Data brief: outward shift of the neighbours and maximum shift of a host atom of point defects in crystals that contain scandium

This brief covers 16 point defects in crystals that contain scandium. For each, it gives outward shift of the neighbours and maximum shift of a host atom. The values come from CHGNet 0.3.0 calculations run in the chgnet package.

```
crystal	crystal structure	defect	mean outward shift of neighbours (Å)	max. shift of a host atom (Å)
Y2Sc3N5	R-3m	Sc vacancy (site 2 of 2), cell of 29 atoms	0.197	0.20
ScFe2RuO6	R3	Fe vacancy (3-fold site), cell of 39 atoms	0.246	0.25
ScN	I4/mmm	Sc vacancy, −3% biaxial strain in the (001) plane, cell of 31 atoms	0.098	0.15
Ba2ScSbO6	P4/mmm	O vacancy (next to 2 Sb), cell of 39 atoms	0.047	0.08
ScFe2BiO6	R3	Sc-on-Fe antisite (3-fold site), cell of 40 atoms	0.065	0.07
Y2Sc2AlPN4	Imm2	Sc vacancy (6-fold site), cell of 29 atoms	0.013	0.52
Sc3InN4	Pmm2	In vacancy, cell of 31 atoms	0.120	0.19
Sc2Al2InN5	R3m	Sc-on-In antisite, cell of 40 atoms	-0.052	0.06
YSc2InN4	P2/m	In vacancy, cell of 31 atoms	0.142	0.16
Y2Sc2InN5	R3m	Sc-on-Y antisite (site 1 of 2), cell of 30 atoms	-0.088	0.10
YSc5N6	P2/m	Y-on-Sc antisite (site 1 of 3), cell of 24 atoms	0.070	0.07
ScTaSi2O8	I-4m2	Sc-on-Ta antisite, cell of 48 atoms	0.091	0.11
YSc4N5	C2/m	Y-on-Sc antisite (site 2 of 2), cell of 30 atoms	0.077	0.08
ScAl3O6	R3	Al vacancy (site 3 of 3), cell of 39 atoms	0.186	0.38
ScGaCu2O4	P-3m1	Cu-on-Sc antisite, cell of 32 atoms	-0.005	0.07
Y2ScAlN4	P-42m	Y vacancy, cell of 31 atoms	0.223	0.25
```

The trend is positive. A larger maximum shift of a host atom usually comes with a larger outward shift of the neighbours. Not every pair fits. For the Sc vacancy in Y2Sc2AlPN4, the maximum shift of a host atom is 0.52 Å, larger than the 0.15 Å of the Sc vacancy in ScN. Its outward shift of the neighbours of 0.013 Å is smaller than the 0.098 Å of the Sc vacancy in ScN.

Another departure involves the Sc-on-Y antisite in Y2Sc2InN5 and the Sc-on-Fe antisite in ScFe2BiO6. With 0.10 Å, the Sc-on-Y antisite in Y2Sc2InN5 exceeds the 0.07 Å of the Sc-on-Fe antisite in ScFe2BiO6 in maximum shift of a host atom. The outward shift of the neighbours of the Sc-on-Y antisite in Y2Sc2InN5 still does not follow. At -0.088 Å, it is smaller than the 0.065 Å of the Sc-on-Fe antisite in ScFe2BiO6. The 4 crystals that contain aluminium have a mean maximum shift of a host atom of 0.30 Å. The others average 0.13 Å. For maximum shift of a host atom, the Sc vacancy in Y2Sc2AlPN4 leads with 0.52 Å. The Sc-on-In antisite in Sc2Al2InN5 comes last with 0.06 Å.